### Results for crystals that contain silicon: density and volume per atom

For this part of the work we calculated the density and volume per atom of 10 crystals that contain silicon, using optB88-vdW as implemented in VASP 6.6.1, and the results are collected in the table below. The mean atomic mass in the table is not a result of the calculations but follows directly from the formula.

```
crystal     structure  mean atomic mass (u)  density (g/cm³)  volume per atom (Å³)
Pt8Si7Ge           Cm                 114.4           12.019                15.801
Si2Bi2O7        Fd-3m                  53.3            7.896                11.207
FeSi            P2_13                  42.0            6.278                11.099
NiPd2Si6         Immm                  48.9            5.205                15.599
Si3Sn5          P-43m                  84.7            4.681                30.056
SiGe5            Imm2                  65.2            4.589                23.593
Si3Sn            P3m1                  50.7            3.505                24.040
SiC            P6_3mc                  20.0            3.171                10.500
SiC       zinc blende                  20.0            3.167                10.510
SiS2        CdI2 type                  30.7            2.756                18.521
```

Looking across the table, the mean atomic mass and the volume per atom mostly move together, so that a higher mean atomic mass usually comes with a larger volume per atom. Against this trend, Pt8Si7Ge combines a higher mean atomic mass than Si3Sn (114.4 u versus 50.7 u) with a volume per atom that is smaller (15.801 Å³ versus 24.040 Å³). Of all the entries, Si3Sn5 shows the largest volume per atom, namely 30.056 Å³, and SiC (P6_3mc) the smallest, namely 10.500 Å³.